Using the unnamed code and r2SCAN, I worked out the formation energy and minimum direct gap of 17 crystals of space group R3m. The results are gathered in the table.

```
crystal      formation energy (eV/atom)  minimum direct gap (eV)
B5SbAs3P                        -0.0250                     1.72
YAlGa2N4                        -0.7675                     1.81
GaIn2B2P5                       -0.0437                     0.20
Al3In2As2P3                     -0.5402                     1.55
AlInP2                          -0.5299                     1.93
B4P3N                           -0.3213                     1.14
ScZnGaO4                        -2.5861                     2.94
ZnBe3Te2S2                      -0.7144                     2.14
Al3B2AsP4                       -0.2862                     1.01
Al4P3N                          -0.6993                     0.87
Zn3Hg2SeS4                      -0.6276                     0.69
AlN                             -1.6183                     4.85
GeSn4Te4Se                      -0.2342                     0.49
InAlSb2                         -0.2411                     0.86
Zn2CdHgTe4                      -0.4492                     0.65
AlGa2InAs4                      -0.4600                     0.41
ZnAlPS                          -0.8818                     2.60
```

The formation energies range from -2.5861 eV/atom for ScZnGaO4 up to -0.0250 eV/atom for B5SbAs3P. I see a general tendency for the formation energy to be lower when the minimum direct gap is larger. It is a tendency, not a law. The rule does not hold for B5SbAs3P compared with AlGa2InAs4. Its minimum direct gap is larger (1.72 eV versus 0.41 eV), but its formation energy is higher (-0.0250 eV/atom versus -0.4600 eV/atom). B4P3N and Zn3Hg2SeS4 also go against the trend. With 1.14 eV, the minimum direct gap of B4P3N is larger than the 0.69 eV of Zn3Hg2SeS4, but its formation energy is higher, at -0.3213 eV/atom compared with -0.6276 eV/atom. If I separate the 4 crystals that contain boron from the others, their mean formation energy comes to -0.1691 eV/atom, compared with -0.7961 eV/atom.